**Formation energy and longitudinal speed of sound of crystals that contain aluminium**

I ran PBE calculations in the unnamed code on 17 crystals that contain aluminium to get their formation energy and longitudinal speed of sound. The table gives the results. The mean atomic mass is not a result of the calculations. It follows directly from the formula.

| crystal | structure | formation energy (eV/atom) | longitudinal speed of sound (km/s) | mean atomic mass (u) |
|---|---|---|---|---|
| Al2O3 | R-3 | -2.918 | 9.8 | 20 |
| ScAl2GaO6 | R3 | -2.771 | 8.7 | 26 |
| AlBiO3 | cubic perovskite | -1.977 | 6.3 | 57 |
| AlGaIn2O6 | P-6m2 | -1.958 | 6.8 | 42 |
| AlGa3In4O12 | R3 | -1.774 | 6.3 | 44 |
| YSc4AlN6 | Cm | -1.638 | 8.8 | 32 |
| YSc3AlN5 | R3m | -1.615 | 8.9 | 32 |
| Al3GaB2N6 | Cm | -0.918 | 10.1 | 21 |
| LaAl3Pd | I4mm | -0.714 | 5.2 | 65 |
| Al4CuIr | R-3m | -0.454 | 5.3 | 61 |
| Al4SbAsP2 | R3m | -0.426 | 6.1 | 46 |
| GaAlAs2 | Pmn2_1 | -0.418 | 5.2 | 62 |
| Al4SbAs2P | Amm2 | -0.399 | 5.7 | 51 |
| Al3InSb2P2 | Cm | -0.290 | 5.1 | 63 |
| Al3In3Sb2AsP3 | Pmm2 | -0.276 | 4.7 | 70 |
| GaAlSb2 | Cm | -0.156 | 4.3 | 85 |
| InAlSb2 | R3m | -0.131 | 3.9 | 96 |

- The longitudinal speed of sound ranges from 3.9 km/s for InAlSb2 to 10.1 km/s for Al3GaB2N6.
- There is a tendency for the longitudinal speed of sound to be lower in crystals whose mean atomic mass is higher, but it does not hold for every pair.
- Compare AlBiO3 with Al4SbAsP2: the first has the higher mean atomic mass (57 u against 46 u) and still the higher longitudinal speed of sound (6.3 km/s against 6.1 km/s).
- Averaged over the 3 crystals that contain nitrogen, the longitudinal speed of sound is 9.3 km/s. For the rest it is 6.0 km/s.